# A table of maximum gap near the Fermi level, distance to the site's neighbours and change in volume per atom for point defects in crystals that contain selenium

For 15 point defects in crystals that contain selenium, the maximum gap near the Fermi level, distance to the site's neighbours and change in volume per atom were calculated with PBE using VASP 6.6.1, and the results are collected in the following table.

```json
[
  {"crystal": "Bi2SeO2", "crystal structure": "I4/mmm", "defect": "Ti-doped, cell of 25 atoms", "max. gap near the Fermi level (eV)": 0.634, "mean distance to neighbours (Å)": 1.976, "change in volume (%)": -1.80},
  {"crystal": "MgZnSeS", "crystal structure": "Pmm2", "defect": "Cu-doped, cell of 32 atoms", "max. gap near the Fermi level (eV)": 1.715, "mean distance to neighbours (Å)": 2.400, "change in volume (%)": -0.50},
  {"crystal": "NbTl3Se4", "crystal structure": "I-43m", "defect": "Ti-doped, cell of 32 atoms", "max. gap near the Fermi level (eV)": 1.982, "mean distance to neighbours (Å)": 2.413, "change in volume (%)": -1.97},
  {"crystal": "Cd5Se4S", "crystal structure": "R3m", "defect": "6.67% Al", "max. gap near the Fermi level (eV)": 0.368, "mean distance to neighbours (Å)": 2.424, "change in volume (%)": -0.35},
  {"crystal": "Zn2SeS", "crystal structure": "P3m1", "defect": "5.56% Li", "max. gap near the Fermi level (eV)": 1.592, "mean distance to neighbours (Å)": 2.454, "change in volume (%)": -0.22},
  {"crystal": "Zn4SeS3", "crystal structure": "Pm", "defect": "25% Ga", "max. gap near the Fermi level (eV)": 0.713, "mean distance to neighbours (Å)": 2.519, "change in volume (%)": 5.38},
  {"crystal": "Cd2TeSe", "crystal structure": "R3m", "defect": "P-doped, cell of 28 atoms", "max. gap near the Fermi level (eV)": 0.319, "mean distance to neighbours (Å)": 2.530, "change in volume (%)": -1.22},
  {"crystal": "Zn2Cd4Te3Se3", "crystal structure": "Cm", "defect": "12.5% Al", "max. gap near the Fermi level (eV)": 0.427, "mean distance to neighbours (Å)": 2.542, "change in volume (%)": -0.34},
  {"crystal": "Cd2SeS", "crystal structure": "P3m1", "defect": "As-doped, cell of 36 atoms", "max. gap near the Fermi level (eV)": 0.593, "mean distance to neighbours (Å)": 2.616, "change in volume (%)": 0.65},
  {"crystal": "ZnCd2TeSeS", "crystal structure": "Pmm2", "defect": "Cl-doped, cell of 24 atoms", "max. gap near the Fermi level (eV)": 0.401, "mean distance to neighbours (Å)": 2.896, "change in volume (%)": 3.85},
  {"crystal": "ZnCdSe2", "crystal structure": "P3m1", "defect": "I-doped, cell of 36 atoms", "max. gap near the Fermi level (eV)": 0.594, "mean distance to neighbours (Å)": 2.963, "change in volume (%)": 2.63},
  {"crystal": "Pb4SeS3", "crystal structure": "I4/mmm", "defect": "Cl-doped, cell of 32 atoms", "max. gap near the Fermi level (eV)": 0.290, "mean distance to neighbours (Å)": 3.125, "change in volume (%)": 0.06},
  {"crystal": "AgSbTeSe", "crystal structure": "P3m1", "defect": "Cl-doped, −2% biaxial strain in the (0001) plane, cell of 36 atoms", "max. gap near the Fermi level (eV)": 0.206, "mean distance to neighbours (Å)": 3.132, "change in volume (%)": 1.67},
  {"crystal": "Ge2SnTe2Se", "crystal structure": "P3m1", "defect": "Br-doped, cell of 24 atoms", "max. gap near the Fermi level (eV)": 0.529, "mean distance to neighbours (Å)": 3.150, "change in volume (%)": 1.82},
  {"crystal": "RbLuSe2", "crystal structure": "R-3m", "defect": "Cs-doped, cell of 28 atoms", "max. gap near the Fermi level (eV)": 2.018, "mean distance to neighbours (Å)": 3.490, "change in volume (%)": 0.98}
]
```

Among these crystals, the largest distance to the site's neighbours belongs to Cs-doped RbLuSe2 (3.490 Å) and the smallest distance to the site's neighbours to Ti-doped Bi2SeO2 (1.976 Å). On the whole, a larger change in volume per atom goes with a larger distance to the site's neighbours in this table. Compared with Cl-doped Pb4SeS3, Zn4SeS3 with 25% Ga has the larger change in volume per atom (5.38 % against 0.06 %). Even so, its distance to the site's neighbours is smaller: 2.519 Å against 3.125 Å.